Calculated change in volume per atom and distance to the site's neighbours for point defects in crystals that contain silicon

The change in volume per atom and distance to the site's neighbours shown here for 15 point defects in crystals that contain silicon come from r2SCAN calculations run in the unnamed code.

```
crystal   crystal structure                                                            defect  change in volume (%)  mean distance to neighbours (Å)
Si9Ge                    Cm                                                            3.7% B                 -3.05                             2.07
Si2Ge3Sn              I-4m2  C-doped, +1% biaxial strain in the (001) plane, cell of 30 atoms                 -2.53                             2.14
SiN2                   Pa-3                                         B-doped, cell of 48 atoms                 -0.96                             1.86
Rh3Si2                P-3m1                                        Fe-doped, cell of 30 atoms                 -0.50                             2.64
PtIrSi2              Pmn2_1                                                          12.5% Ru                 -0.26                             2.64
Si5Sn3                  R3m                                        In-doped, cell of 32 atoms                 -0.07                             2.61
Si9Sn5                  R3m                                        Ga-doped, cell of 42 atoms                  0.16                             2.53
Si3GeSn4                R3m                  6.25% In, +1% biaxial strain in the (0001) plane                  0.56                             2.73
AlSi2O6                C222                                        Ga-doped, cell of 36 atoms                  0.72                             1.81
Pt2SiGe                  Pm                                        In-doped, cell of 32 atoms                  1.08                             2.77
Pd2Si                 P-62m                                                          16.7% Ge                  1.26                             2.65
NiPdSi                P-62m                                        Sn-doped, cell of 27 atoms                  2.92                             2.62
HfSiO4             I4_1/amd                                        Sb-doped, cell of 48 atoms                  2.96                             1.93
Si3N4                  P31c                                        Se-doped, cell of 28 atoms                  3.37                             1.96
NiSi2              fluorite                                        Zr-doped, cell of 24 atoms                  6.27                             2.63
```

No clear relation between change in volume per atom and distance to the site's neighbours can be seen in this table. A similar change in volume per atom does not imply a similar distance to the site's neighbours: Sn-doped NiPdSi and Sb-doped HfSiO4 have 2.92 % and 2.96 %, but 2.62 Å and 1.93 Å.